### Table of density and volume per atom for crystals of space group Cmmm that contain silicon

Calculations with r2SCAN in VASP 6.6.1 gave the density and volume per atom of 14 crystals of space group Cmmm that contain silicon. These values are collected in the table.

```json
[
  {"crystal": "CoNi2RuSi8", "density (g/cm³)": 5.242, "volume per atom (Å³)": 13.3},
  {"crystal": "Co3PtSi8", "density (g/cm³)": 6.230, "volume per atom (Å³)": 13.3},
  {"crystal": "SiSn3O8", "density (g/cm³)": 6.472, "volume per atom (Å³)": 11.0},
  {"crystal": "ZrHfCo4Si4", "density (g/cm³)": 7.798, "volume per atom (Å³)": 13.2},
  {"crystal": "WMoSi4", "density (g/cm³)": 8.095, "volume per atom (Å³)": 13.4},
  {"crystal": "Zn2CdCo6Si3", "density (g/cm³)": 8.257, "volume per atom (Å³)": 11.4},
  {"crystal": "VW3Si8", "density (g/cm³)": 8.661, "volume per atom (Å³)": 13.2},
  {"crystal": "NbW3Si8", "density (g/cm³)": 8.782, "volume per atom (Å³)": 13.7},
  {"crystal": "W3MoSi8", "density (g/cm³)": 8.994, "volume per atom (Å³)": 13.4},
  {"crystal": "HfWSi4", "density (g/cm³)": 9.004, "volume per atom (Å³)": 14.6},
  {"crystal": "TaW3Si8", "density (g/cm³)": 9.681, "volume per atom (Å³)": 13.7},
  {"crystal": "HfSi", "density (g/cm³)": 9.817, "volume per atom (Å³)": 17.5},
  {"crystal": "TaSi", "density (g/cm³)": 11.141, "volume per atom (Å³)": 15.6},
  {"crystal": "Ta2SiGe", "density (g/cm³)": 11.892, "volume per atom (Å³)": 16.1}
]
```

In volume per atom, HfSi leads the table with 17.5 Å³. SiSn3O8 comes last with 11.0 Å³. Where the density is higher, the volume per atom is mostly larger too.

Check Zn2CdCo6Si3 and CoNi2RuSi8 for yourself. Zn2CdCo6Si3 has the higher density (8.257 g/cm³, against 5.242 g/cm³ for CoNi2RuSi8), yet its volume per atom (11.4 Å³) is smaller than that of CoNi2RuSi8 (13.3 Å³). Density in g/cm³ equals 1.6605 times the mean atomic mass in u, divided by the volume per atom in Å³.